## Calculated formation energy, effective hole mass and density of crystals that contain indium

We calculated the formation energy, effective hole mass and density of 10 crystals that contain indium with r2SCAN+D3(BJ) in the unnamed plane-wave code, and the table summarizes the results.

<table>
<tr><th>crystal</th><th>formation energy (eV/atom)</th><th>hole mass (mₑ)</th><th>density (g/cm³)</th></tr>
<tr><td>LiIn2AgSe4 (I-4)</td><td>-0.7773</td><td>0.4</td><td>5.141</td></tr>
<tr><td>In8Se5S3 (P3m1)</td><td>-0.6965</td><td>0.3</td><td>5.144</td></tr>
<tr><td>GaIn2Se3 (P1)</td><td>-0.6639</td><td>0.3</td><td>5.333</td></tr>
<tr><td>GaInSe2 (R3m)</td><td>-0.6455</td><td>0.3</td><td>5.287</td></tr>
<tr><td>In2TeSe (R3m)</td><td>-0.5395</td><td>0.2</td><td>5.551</td></tr>
<tr><td>GaInTeSe (R3m)</td><td>-0.5369</td><td>0.2</td><td>5.417</td></tr>
<tr><td>AlGa2In3N6 (Cm)</td><td>-0.5142</td><td>0.4</td><td>6.290</td></tr>
<tr><td>Ga2InN3 (Cmc2_1)</td><td>-0.5043</td><td>0.4</td><td>6.559</td></tr>
<tr><td>InTe (P6_3/mmc)</td><td>-0.4502</td><td>0.2</td><td>5.574</td></tr>
<tr><td>InBiTe3 (R3m)</td><td>-0.3202</td><td>0.4</td><td>7.072</td></tr>
</table>

The formation energy and the density tend to go together in this table: a higher formation energy usually comes with a higher density. Compare GaInSe2 with GaIn2Se3. Although GaInSe2 has the higher formation energy (-0.6455 eV/atom versus -0.6639 eV/atom), its density of 5.287 g/cm³ is lower than the 5.333 g/cm³ of GaIn2Se3. Averaged over the 6 crystals that contain selenium, the density is 5.312 g/cm³. For the remaining crystals the mean is 6.374 g/cm³.